For 8 crystals of space group P-4m2, the minimum direct gaps were computed with FLEUR MaX-R8.1 using WC. The values are collected in the table below. The crystal structures had been relaxed beforehand with PBE. The column for mean atomic mass stands apart from the others, being derived from the formula rather than calculated.

| crystal | mean atomic mass (u) | minimum direct gap (eV) |
|---|---|---|
| Al2GaInSb4 | 91 | 0.211 |
| ZrHfSe4 | 98 | 0.291 |
| Zn2TeSe | 84 | 0.721 |
| ZrHfS4 | 66 | 0.801 |
| ZrGeO4 | 38 | 0.936 |
| HfGeO4 | 53 | 0.956 |
| ZrHf2TiO8 | 52 | 2.270 |
| ZrHfO4 | 56 | 4.287 |

Of the crystals listed, ZrHfO4 has the largest minimum direct gap, at 4.287 eV, and Al2GaInSb4 the smallest, at 0.211 eV. The table shows a general tendency for the mean atomic mass to decrease with increasing minimum direct gap, even if individual crystals depart from it. The tendency is not without exceptions. Thus ZrHfO4 has a larger minimum direct gap than ZrGeO4 (4.287 eV against 0.936 eV), yet its mean atomic mass is higher: 56 u compared with 38 u. Taken together, the 4 crystals that contain oxygen reach a mean minimum direct gap of 2.112 eV. For the remaining crystals the mean is 0.506 eV.